## Crystals that contain nickel compared by longitudinal speed of sound, mean nearest-neighbour distance, density and formation energy

The table below gives the calculated longitudinal speed of sound, mean nearest-neighbour distance, density and formation energy of 6 crystals that contain nickel, obtained with MACE-MPA-0 in MACE.

| crystal | structure | longitudinal speed of sound (km/s) | mean nearest-neighbour distance (Å) | density (g/cm³) | formation energy (eV/atom) |
|---|---|---|---|---|---|
| MnFe2Ni | P3m1 | 5.313 | 2.4463 | 8.5 | 0.06 |
| Ni6PdIrSi8 | Pm | 5.973 | 2.3079 | 7.1 | -0.53 |
| CaNi3C | Pm-3m | 5.738 | 2.1409 | 6.1 | -0.05 |
| Al2NiRh | P4/mmm | 6.526 | 2.5359 | 7.0 | -0.87 |
| CoNi2IrGe4 | Pm | 4.763 | 2.3851 | 9.6 | -0.29 |
| NiPd2RuSi8 | Cm | 5.234 | 2.4005 | 5.4 | -0.28 |

Of these crystals, Al2NiRh has the largest mean nearest-neighbour distance, at 2.5359 Å, whilst CaNi3C has the smallest mean nearest-neighbour distance, at 2.1409 Å. Across these crystals, the formation energy shows no clear trend with the mean nearest-neighbour distance.